This entry collects outward shift of the neighbours, maximum shift of a host atom and maximum gap near the Fermi level of 7 tellurium vacancies in crystals that contain tellurium, each obtained with LDA in CP2K.

\begin{tabular}{lrrrrr}
\hline
crystal & crystal structure & defect & mean outward shift of neighbours (Å) & max. shift of a host atom (Å) & max. gap near the Fermi level (eV) \\
\hline
MgZnCd3Te5 & R3m & Te vacancy (next to 3 Cd and 1 Mg), cell of 29 atoms & -0.4 & 0.9 & 1.0 \\
Bi3SbTe6 & – & Te vacancy (site 5 of 6), sheet, cell of 19 atoms & -0.1 & 0.2 & 0.4 \\
CdTe & I-4m2 & Te vacancy, +0.75\% biaxial strain in the (001) plane, cell of 31 atoms & -0.1 & 0.9 & 1.1 \\
PbTe & I4/mmm & Te vacancy, +1\% biaxial strain in the (001) plane, cell of 31 atoms & -0.1 & 0.6 & 0.3 \\
MoTe2 & P6\_3/mmc & Te vacancy, −2\% biaxial strain in the (0001) plane, cell of 23 atoms & -0.1 & 0.1 & 0.2 \\
BiSbTe2Se & R3m & Te vacancy (site 2 of 4), cell of 29 atoms & -0.1 & 0.2 & 0.3 \\
GeTe & R3m & Te vacancy, cell of 31 atoms & -0.2 & 0.7 & 0.3 \\
\hline
\end{tabular}

Where the maximum shift of a host atom is larger, the maximum gap near the Fermi level is mostly larger too. Compare the Te vacancy in GeTe with the Te vacancy in Bi3SbTe6: the maximum shift of a host atom is 0.7 Å against 0.2 Å, while the maximum gap near the Fermi level is 0.3 eV against 0.4 eV, so the maximum gap near the Fermi level of the Te vacancy in GeTe is smaller despite its larger maximum shift of a host atom.